**Crystals of space group I-42m compared by minimum direct gaps**

We calculated the minimum direct gaps for 11 crystals of space group I-42m, using PBEsol in VASP, and collected the results in the table that follows. All crystal structures had been relaxed with PBE before these calculations were run. The mean atomic mass column is different from the others, since it comes straight from the formula rather than from any calculation.

```
crystal    minimum direct gap (eV)  mean atomic mass (u)
Li3PS4                        2.71                  22.5
Na3PS4                        2.82                  28.5
SrCaTi2O6                     2.12                  31.9
K3PS4                         2.60                  34.6
Zn2GeO4                       1.97                  38.2
SrCaSn2O6                     1.72                  46.1
BaSrZr2O6                     3.42                  50.3
BaZr2SnO6                     2.68                  53.4
SrCaHf2O6                     4.10                  58.1
BaZr2PbO6                     3.29                  62.3
In2CdSe4                      0.66                  94.0
```

As far as this table goes, the mean atomic mass and the minimum direct gap have no clear connection. In Li3PS4 2.71 eV, Na3PS4 2.82 eV, K3PS4 2.60 eV, one element steps down its group while the rest stay put, and the minimum direct gap goes up at some steps and down at others. SrCaHf2O6 comes out with the largest minimum direct gap in the table, 4.10 eV, while In2CdSe4 has the smallest, 0.66 eV.